Crystals of space group C2/m that contain sulfur: calculated band gaps

Calculations with PBE in FLEUR MaX-R8.1 have given us the band gaps of 10 crystals of space group C2/m that contain sulfur, which are set out in the table below. The structures used here were relaxed beforehand with r2SCAN. Unlike the other columns, the mean atomic mass was not calculated but taken from the formula of each crystal.

```
crystal,band gap (eV),mean atomic mass (u)
Ag2SnPbS4,0.0,83.74
BaAg2SnS4,0.0,75.00
Sn6Te2SeS3,0.0,95.22
Pb4TeSeS2,0.5,137.44
SnPb5Se3S3,0.2,123.98
CdBiS2Br,1.8,93.08
Pb5SeS4,0.4,124.32
SnPb5S6,0.2,112.26
Pb6Te2SeS3,0.6,139.46
Sn5Se3S2,0.0,89.46
```

On the whole, crystals with a larger band gap also tend to have a higher mean atomic mass, although the trend is not without exceptions. This tendency does not hold everywhere. CdBiS2Br has a larger band gap than SnPb5Se3S3 (1.8 eV against 0.2 eV), yet its mean atomic mass of 93.08 u is lower than the 123.98 u of SnPb5Se3S3. The mean band gap of the 6 crystals that contain tin is 0.1 eV. The crystals that remain have a mean band gap of 0.8 eV.

Band gaps from PBE are, as a rule, smaller than the measured ones.